### Computed formation energy and maximum atomic spin moment of crystals of space group P6_3/mmc

This table holds 12 crystals of space group P6_3/mmc. Its columns give the formation energy and maximum atomic spin moment. All values came from PBE+U calculations in VASP 6.6.1.

```
crystal     formation energy (eV/atom)  max. spin moment of an atom (μB)
Gd2Ga3Cu                         -0.47                              7.05
GdHfMn4                           0.01                              7.03
Gd3InCu8                         -0.17                              7.03
EuIr9P5                          -0.39                              6.73
EuGaRh2                          -0.59                              6.72
Cs3MnFe2F9                       -2.85                              4.67
MnAlCu2O5                        -1.80                              4.09
CsRb2Fe3F9                       -2.78                              3.77
MnHgO2                           -1.37                              3.64
Sr3MnCr2O9                       -2.55                              2.95
In2Co2O5                         -1.61                              2.72
Ba3NiP2O9                        -2.68                              1.83
```

The maximum atomic spin moment ranged from 1.83 μB for Ba3NiP2O9 to 7.05 μB for Gd2Ga3Cu. Maximum atomic spin moment and formation energy tended to rise together. A larger maximum atomic spin moment usually came with a higher formation energy.

Cs3MnFe2F9 went against this. Its maximum atomic spin moment was larger than that of In2Co2O5 (4.67 μB against 2.72 μB). Yet its formation energy was lower: -2.85 eV/atom against -1.61 eV/atom. The 5 crystals that contain oxygen had a mean maximum atomic spin moment of 3.05 μB. The others averaged 6.14 μB.